Calculated values: degree of spin polarisation near the Fermi level, maximum atomic spin moment and density of states near the Fermi level of crystals that contain titanium

This table gives calculated degree of spin polarisation near the Fermi level, maximum atomic spin moment and density of states near the Fermi level for 12 crystals that contain titanium. The calculations used RPBE and were run in GPAW 26.7.0. The crystal structures were relaxed beforehand with PBEsol. The mean atomic mass is not a calculated result but follows directly from the chemical formula.

| crystal | structure | degree of spin polarisation (%) | mean atomic mass (u) | max. spin moment of an atom (μB) | DOS within 0.2 eV of the Fermi level (states/eV per atom) |
|---|---|---|---|---|---|
| TiFeSb2O6 | Pmm2 | 84.2 | 44.32 | 3.4 | 0.168 |
| Ti2MnFeO6 | R3 | 77.9 | 30.25 | 4.2 | 0.392 |
| TiAlInP3 | P3m1 | 71.2 | 47.10 | 0.6 | 0.418 |
| TiRuPb2O6 | I4/m | 64.3 | 65.93 | 1.3 | 0.290 |
| ScTiSb2O6 | Pmm2 | 63.9 | 43.23 | 0.4 | 0.248 |
| TiTaO4 | Cmmm | 48.3 | 48.80 | 0.4 | 0.520 |
| Sr2TiVTe6 | P-3m1 | 39.8 | 103.96 | 1.3 | 0.805 |
| Ti3Ta2Co4Cu | P4mm | 25.4 | 80.48 | 1.1 | 0.961 |
| Sr2TiMnTe6 | P-3m1 | 14.9 | 104.36 | 3.1 | 0.571 |
| TiSnPbC | P3m1 | 12.7 | 96.45 | 1.1 | 0.718 |
| Sr2TiCrTe6 | P-3m1 | 9.2 | 104.07 | 2.5 | 0.567 |
| Hf2TiVN4 | Cmmm | 6.3 | 63.98 | 1.4 | 0.397 |

Of the crystals listed, TiFeSb2O6 has the highest degree of spin polarisation near the Fermi level, at 84.2 %, and Hf2TiVN4 has the lowest, at 6.3 %. A higher degree of spin polarisation near the Fermi level tends to go with a lower mean atomic mass, although the relation is not strict.

Against this tendency, the mean atomic mass of Sr2TiVTe6 is higher than that of Hf2TiVN4, 103.96 u as opposed to 63.98 u, even though Sr2TiVTe6 has the higher degree of spin polarisation near the Fermi level of the two (39.8 % as opposed to 6.3 %). TiAlInP3 likewise departs from the trend. Its degree of spin polarisation near the Fermi level (71.2 %) is higher than that of ScTiSb2O6 (63.9 %), while its mean atomic mass, at 47.10 u, is higher than the 43.23 u of ScTiSb2O6. Separating the 5 crystals that contain oxygen from the rest gives mean degree of spin polarisation near the Fermi level values of 67.7 % and 25.6 % respectively. It remains open, from calculations like these, whether each crystal can be made. Some of them exist only on paper.